# Calculated net spin moments per atom of crystals that contain iridium

Calculations with WC, performed in FLEUR MaX-R8.1, provide the net spin moments per atom of the 9 crystals that contain iridium shown below. The calculations start from structures previously relaxed with PBE. Values of the mean atomic mass come from the chemical formula alone and are not outputs of the calculations.

```
crystal               net moment per atom (μB)  mean atomic mass (u)
Mn3IrN (P-4m2)                            0.00                 74.21
Ba2CaIrO6 (Fm-3m)                         0.26                 60.30
Mn3IrP (P-4m2)                            0.00                 77.60
Co3Ir (Cmmm)                              1.28                 92.25
Co3Ir (P-6m2)                             1.33                 92.25
IrRu (CsCl type)                          0.50                146.64
Co10NiIr (P3m1)                           1.44                 70.02
Fe2Ni2PdIr3 (Pmm2)                        0.93                114.02
Fe3Ni2Ir4Si3 (P-3m1)                      0.86                 94.84
```

A trend linking the mean atomic mass to the net spin moment per atom cannot be discerned among these values.